For 13 crystals of space group Cmmm that contain oxygen we compute the density and volume per atom with PET-MAD-S 1.6 in UPET. The table gives the values. The column for the mean atomic mass follows from each formula and needs no calculation.

```
crystal    mean atomic mass (u)  density (g/cm³)  volume per atom (Å³)
Pd2PbO3                    78.0              8.8                 14.71
RuWO4                      58.2              8.9                 10.89
La2TaAlO7                  54.3              6.3                 14.21
BiPO4                      50.7              7.2                 11.64
RbNb2O5                    43.9              5.7                 12.81
Y3NbO7                     42.9              5.3                 13.45
MoTeO6                     39.9              4.5                 14.71
TiTeO4                     39.9              5.5                 12.16
SnSiO4                     35.1              5.9                  9.88
TiSeO4                     31.8              4.8                 10.93
VGaO4                      30.8              5.2                  9.83
Cr2MoO9                    28.7              3.6                 13.36
TiSO4                      24.0              4.0                 10.02
```

RuWO4 gives the highest density, 8.9 g/cm³. At the other end, Cr2MoO9 gives 3.6 g/cm³. Sorting by density, we find that the mean atomic mass mostly rises along with it. SnSiO4 departs from this tendency. Its density is higher than that of Y3NbO7 (5.9 g/cm³ against 5.3 g/cm³), but its mean atomic mass is lower (35.1 u against 42.9 u). The crystal Y3NbO7 is less dense than SnSiO4 even though its atoms are heavier. The reason is that they take up more room, 13.45 Å³ per atom against 9.88 Å³, and density is the mean atomic mass divided by the volume per atom.